## Crystals with the zinc-blende structure compared by Fermi velocity and volume per atom

The table lists the Fermi velocity and volume per atom of 10 crystals with the zinc-blende structure, calculated with LDA in SIESTA. The mean atomic mass follows directly from the formula and is not a calculated value.

| crystal | mean Fermi velocity (×10⁵ m/s) | mean atomic mass (u) | volume per atom (Å³) |
|---|---|---|---|
| PtSi | 9.7 | 111.6 | 19.1 |
| GaSi | 7.7 | 48.9 | 21.6 |
| InSi | 7.1 | 71.5 | 26.8 |
| NiS | 5.5 | 45.4 | 15.0 |
| YSe | 5.3 | 83.9 | 30.8 |
| RuN | 4.6 | 57.5 | 11.3 |
| InTe | 4.2 | 121.2 | 40.8 |
| MoN | 4.1 | 55.0 | 12.1 |
| GeSe | 3.8 | 75.8 | 30.2 |
| FeN | 3.7 | 34.9 | 9.0 |

Where the volume per atom is larger, the mean atomic mass tends to be higher as well. GaSi breaks this tendency: its volume per atom is larger than that of RuN (21.6 Å³ against 11.3 Å³), yet its mean atomic mass is lower (48.9 u against 57.5 u). The largest volume per atom belongs to InTe, at 40.8 Å³, and the smallest volume per atom to FeN, at 9.0 Å³.